**Films that contain silicon and their surface energy and work function**

For 10 films that contain silicon, the surface energy and work function were calculated with PBE. The program used was GPAW. The table below shows the results.

\begin{tabular}{lrrrr}
\hline
crystal & crystal structure & film & surface energy (J/m²) & work function (eV) \\
\hline
SrAg2Si2(100) & I4/mmm & 4.4 Å & 0.91 & 3.6 \\
Pd2SiGe(100) & Pmn2\_1 & 3.4 Å & 1.01 & 4.9 \\
RhSi(001) & P2\_13 & 7.1 Å & 1.31 & 4.5 \\
TiNiSi2(100) & Pmn2\_1 & 9.5 Å & 1.32 & 4.3 \\
CoIrSi2(001) & P2\_1 & 18.5 Å & 1.47 & 4.6 \\
CaZrSi2(010) & Amm2 & 8.2 Å & 1.49 & 3.6 \\
CoCuSi2(100) & Pmn2\_1 & 12.0 Å & 1.67 & 4.7 \\
ZrTiSi4(110) & F222 & 4.3 Å & 1.74 & 3.6 \\
CrSi(001) & P2\_13 & 4.6 Å & 1.82 & 4.6 \\
WMoSi3Ge(010) & Amm2 & 4.6 Å & 1.99 & 4.4 \\
\hline
\end{tabular}

Although CoIrSi2(001) and CaZrSi2(010) are almost equal in surface energy (1.47 J/m², 1.49 J/m²), they differ clearly in work function (4.6 eV, 3.6 eV). Knowing the surface energy of a crystal in this table does not tell us much about its work function.